# Calculated band gaps of crystals of four elements

This table holds the band gaps for 16 crystals of four elements. None of it is measured: the numbers were computed with vdW-DF, using SIESTA. Before these calculations, all structures had been relaxed with r2SCAN. The mean atomic mass column is taken from the formula, not from any of the runs.

| crystal | band gap (eV) | mean atomic mass (u) |
|---|---|---|
| Li2NbVO6 (Fm-3m) | 0.62 | 25 |
| Na2NbVO6 (Fm-3m) | 0.61 | 29 |
| K2NbVO6 (Fm-3m) | 0.60 | 32 |
| V3Ag2TeS6 (P-62m) | 0.00 | 57 |
| Ta2VMoO6 (R3) | 0.00 | 60 |
| MgAg2SnS4 (I-42m) | 0.75 | 61 |
| Zn2CdSeS2 (P3m1) | 0.97 | 64 |
| TaNbMoC3 (P3m1) | 0.00 | 68 |
| HfTi2W3N6 (P3m1) | 0.00 | 76 |
| Zn3HgSe2S2 (Cm) | 0.73 | 77 |
| MgAg2GeSe4 (I-42m) | 0.28 | 79 |
| Ga5InSbAs5 (P3m1) | 0.00 | 80 |
| TaNb5Al4Mo6 (C2) | 0.00 | 83 |
| MgAg2SnSe4 (I-42m) | 0.17 | 84 |
| Cs2TiI5Br (I4mm) | 0.82 | 114 |
| Pt2Ir2Si3Ge (Pm) | 0.00 | 116 |

Knowing the mean atomic mass of a crystal here does not tell you much about its band gap. Look at Li2NbVO6 0.62 eV, Na2NbVO6 0.61 eV, K2NbVO6 0.60 eV. One element is swapped for the next one down its group each time, and the band gap decreases at every step. If we take only the 3 crystals that contain molybdenum, the band gap averages 0.00 eV. Over the remaining crystals it averages 0.43 eV.